# Crystals that contain niobium and their density of states near the Fermi level and volume per atom

This table collects density of states near the Fermi level and volume per atom for 10 crystals that contain niobium, each calculated with PBEsol in Quantum ESPRESSO.

| crystal | DOS within 0.2 eV of the Fermi level (states/eV per atom) | volume per atom (Å³) |
|---|---|---|
| NbAs (rock salt) | 0.87 | 17.8 |
| Nb6GaPb (Pm-3) | 1.45 | 17.7 |
| NbAg (P4/mmm) | 0.91 | 16.8 |
| TiNbAl2 (Pmmm) | 0.65 | 16.0 |
| TaNbIr2 (P4/mmm) | 0.77 | 15.6 |
| NbVMo (I4mm) | 0.95 | 15.2 |
| Nb2Mo2As3C (P3m1) | 0.42 | 14.8 |
| Nb3IrSi4 (Pm) | 0.54 | 14.8 |
| Ti2NbVSi4 (Pmmm) | 0.55 | 14.1 |
| Zr2NbCN2 (Pm) | 0.54 | 12.5 |

At the top of the range in density of states near the Fermi level stands Nb6GaPb with 1.45 states/eV per atom. At the bottom stands Nb2Mo2As3C with 0.42 states/eV per atom. As a rule, the entries with a higher density of states near the Fermi level are also those with a larger volume per atom. Compare NbVMo with NbAs. NbVMo has the higher density of states near the Fermi level, 0.95 states/eV per atom against 0.87 states/eV per atom, and still its volume per atom of 15.2 Å³ is smaller than the 17.8 Å³ of NbAs.